### Crystals that contain germanium: density, density of states near the Fermi level, volume per atom and formation energy

Here are 9 crystals that contain germanium with their density, density of states near the Fermi level, volume per atom and formation energy. The values were calculated with rVV10, using the unnamed plane-wave code.

| crystal | density (g/cm³) | DOS within 0.2 eV of the Fermi level (states/eV per atom) | volume per atom (Å³) | formation energy (eV/atom) |
|---|---|---|---|---|
| V3GeSnC3 (P3m1) | 5.193 | 0.690 | 15.20 | 0.204 |
| In3Ge2 (R-3m) | 6.458 | 0.489 | 25.18 | 0.168 |
| MnGeTe3 (R-3) | 5.952 | 0.459 | 28.48 | -0.074 |
| GeSnTeSe2 (R3m) | 5.731 | 0.385 | 27.64 | -0.211 |
| HgGeSe2 (P-6m2) | 5.516 | 0.333 | 32.45 | 0.030 |
| GePb4C3 (P3m1) | 8.513 | 0.326 | 22.86 | 1.232 |
| GeSn2C2 (R3m) | 5.979 | 0.128 | 18.56 | 0.679 |
| Ga2Ge2S5 (P-3m1) | 4.076 | 0.080 | 20.14 | -0.507 |
| Al2Ge2S5 (P-3m1) | 3.365 | 0.018 | 19.72 | -0.769 |

On the whole, the formation energy goes up with the density: where the density is higher, the formation energy is mostly higher too. An example that does not fit is MnGeTe3, whose density of 5.952 g/cm³ is higher than the 5.193 g/cm³ of V3GeSnC3, while its formation energy, at -0.074 eV/atom, is lower than the 0.204 eV/atom of V3GeSnC3.